Each of the 17 crystals of 5 elements in the table has been treated with PBEsol in VASP, and the minimum direct gap, mean nearest-neighbour distance, formation energy and effective electron mass given there are the results of these calculations.

| crystal | minimum direct gap (eV) | mean nearest-neighbour distance (Å) | formation energy (eV/atom) | electron mass (mₑ) |
|---|---|---|---|---|
| HfTiSiSnO8 (I-4m2) | 2.810 | 1.82 | -2.6719 | 2.156 |
| MgCdWGeO6 (R3) | 1.724 | 1.95 | -1.8838 | 1.112 |
| KLaHfTiO6 (Pmm2) | 2.484 | 2.10 | -3.2859 | 1.032 |
| Li4Zr2SiGeO10 (P-4m2) | 4.607 | 1.84 | -2.6806 | 0.922 |
| NaLiLa2Sn4O12 (Pm) | 2.324 | 2.11 | -2.2466 | 0.443 |
| Sc2AlGa3PN5 (P3) | 2.281 | 1.99 | -1.0422 | 0.442 |
| LaTiAlGeO6 (F-43m) | 2.652 | 2.04 | -2.7901 | 0.426 |
| SrLi2TaNbO7 (Cmmm) | 1.804 | 2.03 | -2.8417 | 0.412 |
| Sc2AlGaCd2O8 (Pm) | 2.002 | 1.99 | -2.4635 | 0.374 |
| BaSrZrPbO6 (F-43m) | 2.524 | 2.25 | -2.5721 | 0.372 |
| YSc2AlInN5 (Imm2) | 0.850 | 2.19 | -1.3349 | 0.297 |
| MgAl2Ga2CdO8 (Imm2) | 2.792 | 1.96 | -2.3877 | 0.285 |
| Zn4Si2GeSnN8 (P1) | 1.885 | 1.85 | -0.5422 | 0.228 |
| HfSiGePbO8 (Imm2) | 0.714 | 1.87 | -2.1518 | 0.219 |
| Hg3Pb3TeSe2S3 (P31m) | 0.570 | 2.68 | -0.1791 | 0.187 |
| SiGeSnPbO8 (Imm2) | 0.458 | 1.87 | -1.6988 | 0.164 |
| MgCuAgSiSe4 (I-4) | 0.666 | 2.39 | -0.4952 | 0.108 |

Within this set, HfTiSiSnO8 shows the largest effective electron mass and MgCuAgSiSe4 the smallest. A larger minimum direct gap generally goes along with a larger effective electron mass in this table. A comparison of MgAl2Ga2CdO8 with MgCdWGeO6 runs the other way. With 2.792 eV against 1.724 eV, the minimum direct gap of MgAl2Ga2CdO8 is larger, while its effective electron mass, 0.285 mₑ against 1.112 mₑ, is smaller. Splitting the table, one finds a mean effective electron mass of 1.205 mₑ among the 3 crystals that contain titanium and of 0.398 mₑ among the others. Between HfTiSiSnO8 and MgAl2Ga2CdO8, the minimum direct gap hardly differs (2.810 eV compared with 2.792 eV), while the effective electron mass differs markedly (2.156 mₑ compared with 0.285 mₑ). Not all of these crystals need exist outside of calculation. Results of this kind leave open whether they can be made.